# A worked example: defect formation energy and maximum shift of a host atom in hydrogen interstitials in crystals that contain germanium

Here we look at 16 hydrogen interstitials in crystals that contain germanium. For each one, the defect formation energy and maximum shift of a host atom were computed with PET-MAD-S 1.6, using UPET, and the results are collected in the table.

```json
[
  {"crystal": "Ru4Si3Ge", "crystal structure": "R3", "defect": "H interstitial, cell of 33 atoms", "defect formation energy (eV)": 0.40, "max. shift of a host atom (Å)": 0.112},
  {"crystal": "Ge3Sn", "crystal structure": "P3m1", "defect": "H interstitial, cell of 33 atoms", "defect formation energy (eV)": 1.28, "max. shift of a host atom (Å)": 0.154},
  {"crystal": "SiGe", "crystal structure": "Pm", "defect": "H interstitial, cell of 33 atoms", "defect formation energy (eV)": 1.30, "max. shift of a host atom (Å)": 0.433},
  {"crystal": "WGe2", "crystal structure": "I4/mmm", "defect": "H interstitial, cell of 49 atoms", "defect formation energy (eV)": 1.16, "max. shift of a host atom (Å)": 0.190},
  {"crystal": "Ge", "crystal structure": "R-3m", "defect": "H interstitial, +2% biaxial strain in the (111) plane, cell of 33 atoms", "defect formation energy (eV)": 0.95, "max. shift of a host atom (Å)": 0.419},
  {"crystal": "Si4Ge3C", "crystal structure": "Amm2", "defect": "H interstitial, cell of 33 atoms", "defect formation energy (eV)": -0.73, "max. shift of a host atom (Å)": 1.004},
  {"crystal": "Si5GeC4", "crystal structure": "I-4", "defect": "H interstitial, cell of 41 atoms", "defect formation energy (eV)": 1.66, "max. shift of a host atom (Å)": 0.623},
  {"crystal": "MgGeN2", "crystal structure": "R-3m", "defect": "H interstitial, cell of 29 atoms", "defect formation energy (eV)": 1.72, "max. shift of a host atom (Å)": 0.278},
  {"crystal": "TiSiGe", "crystal structure": "Fdd2", "defect": "H interstitial, cell of 37 atoms", "defect formation energy (eV)": 0.57, "max. shift of a host atom (Å)": 0.225},
  {"crystal": "Si7Ge", "crystal structure": "Pm", "defect": "H interstitial, cell of 33 atoms", "defect formation energy (eV)": 1.32, "max. shift of a host atom (Å)": 0.430},
  {"crystal": "Si13Ge3", "crystal structure": "Cm", "defect": "H interstitial, cell of 33 atoms", "defect formation energy (eV)": 1.30, "max. shift of a host atom (Å)": 0.460},
  {"crystal": "Si4GeSn2C5", "crystal structure": "P3m1", "defect": "H interstitial, cell of 37 atoms", "defect formation energy (eV)": 1.20, "max. shift of a host atom (Å)": 0.156},
  {"crystal": "SiGeSn2", "crystal structure": "P3m1", "defect": "H interstitial, −0.75% biaxial strain in the (0001) plane, cell of 37 atoms", "defect formation energy (eV)": 0.89, "max. shift of a host atom (Å)": 0.476},
  {"crystal": "Ge2SiN4", "crystal structure": "Cc", "defect": "H interstitial, cell of 29 atoms", "defect formation energy (eV)": 0.30, "max. shift of a host atom (Å)": 0.098},
  {"crystal": "Si2GeC", "crystal structure": "P3m1", "defect": "H interstitial, cell of 33 atoms", "defect formation energy (eV)": 1.09, "max. shift of a host atom (Å)": 0.393},
  {"crystal": "W4Si7Ge", "crystal structure": "Amm2", "defect": "H interstitial, cell of 37 atoms", "defect formation energy (eV)": 1.40, "max. shift of a host atom (Å)": 0.173}
]
```

- Knowing the maximum shift of a host atom of a crystal in this table tells you little about its defect formation energy.
- Group the crystals by whether they contain carbon. The 4 that do have a mean maximum shift of a host atom of 0.544 Å, the others one of 0.287 Å.
- Of all the crystals listed, the H interstitial in Si4Ge3C has the largest maximum shift of a host atom and the H interstitial in Ge2SiN4 the smallest maximum shift of a host atom, with 1.004 Å and 0.098 Å.

The defects here are neutral, and their energies are for atoms exchanged with the pure elements.